# Minimum direct gaps for a set of crystals of space group I-4m2

Calculated minimum direct gaps are tabulated for 9 crystals of space group I-4m2. Calculations were done with SCAN in GPAW. Structures were relaxed beforehand with PBEsol, not with the method used here. The mean atomic mass column is fixed by composition and is not a result of the calculations.

| crystal | minimum direct gap (eV) | mean atomic mass (u) |
|---|---|---|
| MgZn2Te3 | 1.9 | 89.6 |
| AlIn2P3 | 1.8 | 58.3 |
| Ga2InP3 | 1.6 | 57.9 |
| Zn2CdS3 | 2.1 | 56.6 |
| In2BP3 | 0.6 | 55.6 |
| ZrHfGe2O8 | 5.0 | 45.2 |
| Al3As2P | 2.1 | 43.6 |
| ZrHfTi2O8 | 4.1 | 41.1 |
| ZrHfSi2O8 | 5.8 | 37.8 |

The largest minimum direct gap is found for ZrHfSi2O8 (5.8 eV), the smallest for In2BP3 (0.6 eV). Where the minimum direct gap is larger, the mean atomic mass is usually lower. The trend is not followed by MgZn2Te3 and In2BP3. The minimum direct gap of MgZn2Te3 is larger (1.9 eV, against 0.6 eV for In2BP3), while the mean atomic mass of MgZn2Te3, at 89.6 u, is higher than the 55.6 u of In2BP3. Whether each of these crystals can be made is not shown by such calculations, and some are known only on paper.